This table covers 11 crystals with the fluorite structure that contain oxygen. Their lattice parameter a, formation energy and density were calculated with MACE-MPA-0 using MACE.

| crystal | a (Å) | formation energy (eV/atom) | density (g/cm³) |
|---|---|---|---|
| PdO2 | 5.02 | -0.18 | 7.276 |
| BiO2 | 5.55 | -1.08 | 9.361 |
| BaO2 | 6.21 | -1.40 | 4.694 |
| NbO2 | 5.05 | -2.42 | 6.429 |
| SiO2 | 4.57 | -1.82 | 4.181 |
| AuO2 | 5.04 | 0.24 | 11.852 |
| RhO2 | 4.87 | -0.65 | 7.766 |
| CeO2 | 5.46 | -3.62 | 7.018 |
| IrO2 | 4.93 | -0.57 | 12.401 |
| SbO2 | 5.30 | -1.22 | 6.842 |
| CaO2 | 5.53 | -1.66 | 2.830 |

Crystals with a higher density tend to have a higher formation energy as well. Compared with BaO2, CeO2 has a higher density, 7.018 g/cm³ against 4.694 g/cm³. Even so, its formation energy of -3.62 eV/atom is lower than that of BaO2, -1.40 eV/atom. AuO2 shows the highest formation energy in the table (0.24 eV/atom), while CeO2 shows the lowest (-3.62 eV/atom).